# Results for point defects in crystals that contain nitrogen: maximum gap near the Fermi level and maximum atomic spin moment

The table below lists the maximum gap near the Fermi level and maximum atomic spin moment of 6 point defects in crystals that contain nitrogen, calculated with r2SCAN+D3(BJ)-ATM in the unnamed plane-wave code. Structural relaxation preceded these calculations and was performed with PBE.

| crystal | crystal structure | defect | max. gap near the Fermi level (eV) | max. spin moment of an atom (μB) |
|---|---|---|---|---|
| YInN2 | Imm2 | Cd-doped, cell of 32 atoms | 0.31 | 0.14 |
| Al2Ga3In3N8 | Cm | Ga vacancy (site 2 of 3), cell of 31 atoms | 0.39 | 0.56 |
| TaNbAl2N4O2 | P1 | Al vacancy (site 1 of 2), cell of 29 atoms | 2.17 | 0.65 |
| Y2Al2GaInN6 | P1 | 16.7% Ti | 2.67 | 0.41 |
| Si5GeN8 | I-4 | Si vacancy (site 1 of 2), cell of 27 atoms | 2.70 | 0.51 |
| Al5GaN6 | Cm | C-doped, cell of 36 atoms | 2.98 | 0.36 |

The maximum gap near the Fermi level and the maximum atomic spin moment show no clear relation in this table. Among these crystals, the Al vacancy in TaNbAl2N4O2 has the largest maximum atomic spin moment, at 0.65 μB, and Cd-doped YInN2 the smallest, at 0.14 μB.